# Calculated lattice parameter a, band gap and density across crystals of space group R3c

This table gathers 6 crystals of space group R3c and gives the lattice parameter a, band gap and density of each, as PBE+D3(BJ) predicts them in VASP.

```
crystal   a (Å)  band gap (eV)  density (g/cm³)
AlGaO3   4.9077          3.804              5.2
AlBiO3   5.3785          2.831              8.5
GaBiO3   5.5562          3.075              8.9
AlGaS3   6.0760          1.661              3.7
ZnSnS3   6.3628          0.488              4.7
GaInS3   6.3834          0.370              4.7
```

Between AlGaO3, at 4.9077 Å, and GaInS3, at 6.3834 Å, lie the lattice parameters a of all the other crystals. The table shows an opposing tendency: a larger band gap usually goes with a smaller lattice parameter a. Compare GaBiO3 with AlBiO3. The band gap is larger for GaBiO3, 3.075 eV against 2.831 eV, and still the lattice parameter a of GaBiO3 is larger: 5.5562 Å against 5.3785 Å. The mean lattice parameter a reaches 6.2741 Å in the 3 crystals that contain sulfur and 5.2808 Å in the remaining crystals.